**Calculated band gap, ionisation energy and electron affinity for films that contain selenium**

Using VASP at the r2SCAN+D3(BJ) level, we have calculated the band gap, ionisation energy and electron affinity of 13 films that contain selenium, and the table below sets them side by side. All crystal structures had first been relaxed with PBEsol, and the calculations were then carried out on those structures.

<table>
<tr><th>crystal</th><th>crystal structure</th><th>film</th><th>band gap (eV)</th><th>ionisation energy (eV)</th><th>electron affinity (eV)</th></tr>
<tr><td>Mg2Si2SeO5(100)</td><td>–</td><td>12 Å, Se at the surface</td><td>1.2</td><td>4.157</td><td>2.9</td></tr>
<tr><td>Na2Li2TeSe(11-20)</td><td>R3m</td><td>9.4 Å</td><td>2.8</td><td>4.645</td><td>1.8</td></tr>
<tr><td>Sb4Te3Se3(010)</td><td>C2/m</td><td>8.3 Å</td><td>0.8</td><td>4.942</td><td>4.1</td></tr>
<tr><td>BaSeS3(001)</td><td>P2_1/m</td><td>13.6 Å</td><td>1.4</td><td>5.135</td><td>3.8</td></tr>
<tr><td>Hg2TeSe(110)</td><td>Pmc2_1</td><td>7.7 Å</td><td>0.9</td><td>5.248</td><td>4.4</td></tr>
<tr><td>Zn5TeSe2S2(100)</td><td>Imm2</td><td>8.0 Å</td><td>2.0</td><td>5.445</td><td>3.4</td></tr>
<tr><td>HgSe(110)</td><td>zinc blende</td><td>6.6 Å</td><td>0.9</td><td>5.458</td><td>4.5</td></tr>
<tr><td>ZnHgSe2(10-10)</td><td>P6_3mc</td><td>7.2 Å</td><td>1.0</td><td>5.532</td><td>4.5</td></tr>
<tr><td>ZnHg4Se5(11-20)</td><td>R3m</td><td>6.4 Å</td><td>1.1</td><td>5.560</td><td>4.4</td></tr>
<tr><td>GaCuSe2(110)</td><td>I-42d</td><td>4.0 Å</td><td>2.1</td><td>5.724</td><td>3.6</td></tr>
<tr><td>Cd2HgSeS2(11-20)</td><td>P3m1</td><td>8.4 Å</td><td>1.6</td><td>5.946</td><td>4.4</td></tr>
<tr><td>CdSe(11-20)</td><td>wurtzite</td><td>10.8 Å</td><td>1.9</td><td>6.048</td><td>4.2</td></tr>
<tr><td>MgSe(10-10)</td><td>wurtzite</td><td>18.3 Å</td><td>3.2</td><td>6.506</td><td>3.3</td></tr>
</table>

On the whole, crystals with a larger electron affinity tend to have a smaller band gap, although the trend is not without exceptions. Looking closely, ZnHgSe2(10-10) and Sb4Te3Se3(010) do not fit the pattern. The electron affinity is 4.5 eV for ZnHgSe2(10-10) and 4.1 eV for Sb4Te3Se3(010), while the band gap is 1.0 eV for ZnHgSe2(10-10) and 0.8 eV for Sb4Te3Se3(010), so the band gap of ZnHgSe2(10-10) is larger.